### Computed heat capacity at 300 K, longitudinal speed of sound, transverse speed of sound and elastic constant C12 of selected crystals that contain cadmium

For 8 crystals that contain cadmium, heat capacity at 300 K, longitudinal speed of sound, transverse speed of sound and elastic constant C12 were computed at the PET-OMAD-S level using UPET and are summarized in the table.

```
crystal	isobaric heat capacity at 300 K (J/(K·mol of atoms))	longitudinal speed of sound (km/s)	transverse speed of sound (km/s)	C12 (GPa)
CdSnAs2 (I-42d)	23.9	3.9	2.09	43.71
LiCdBi (half-Heusler)	24.3	3.0	1.59	29.37
CdZnS2 (P3m1)	23.0	4.6	2.25	50.88
MgCdS2 (P3m1)	22.7	4.7	2.15	49.67
CaCdC2O6 (R-3)	16.3	5.9	2.92	81.02
CdSe (zinc blende)	24.1	3.5	1.61	45.66
ZnCd2Se3 (I-4m2)	24.0	3.8	1.83	30.90
ZnCd3S4 (P-4m2)	23.1	4.4	2.05	36.89
```

The data show a general trend of elastic constant C12 rising with transverse speed of sound. ZnCd3S4 deviates from this trend: its transverse speed of sound (2.05 km/s) exceeds that of CdSe (1.61 km/s), yet its elastic constant C12 (36.89 GPa) is lower than that of CdSe (45.66 GPa). Among the listed crystals, elastic constant C12 is highest for CaCdC2O6 (81.02 GPa) and lowest for LiCdBi (29.37 GPa).